Calculations with PBE in VASP 6.6.1 were carried out for 6 crystals of space group R3m. The resulting elastic constant C44, density, bulk modulus and maximum zone-centre phonon frequency without LO shift are summarized in the table.

```
crystal	C44 (GPa)	density (g/cm³)	bulk modulus (GPa)	max. phonon at Γ, no LO shift (cm⁻¹)
AlGaPN	52.4	3.69	100.7	653
Si3Sn	41.6	3.51	68.3	457
BaYbPBr	16.0	5.44	31.1	229
Zn2Cd2Te3Se	15.2	5.44	41.1	204
Mg2Zn2HgTe5	12.5	5.13	37.0	274
YAlN2	2.1	4.14	129.1	691
```

An inverse relation between density and maximum zone-centre phonon frequency without LO shift is seen: the crystals with a higher density mostly show a lower maximum zone-centre phonon frequency without LO shift. The tendency does not hold for YAlN2 and Si3Sn. With a density of 4.14 g/cm³, YAlN2 exceeds Si3Sn (3.51 g/cm³), but its maximum zone-centre phonon frequency without LO shift, 691 cm⁻¹, is higher than that of Si3Sn, 457 cm⁻¹.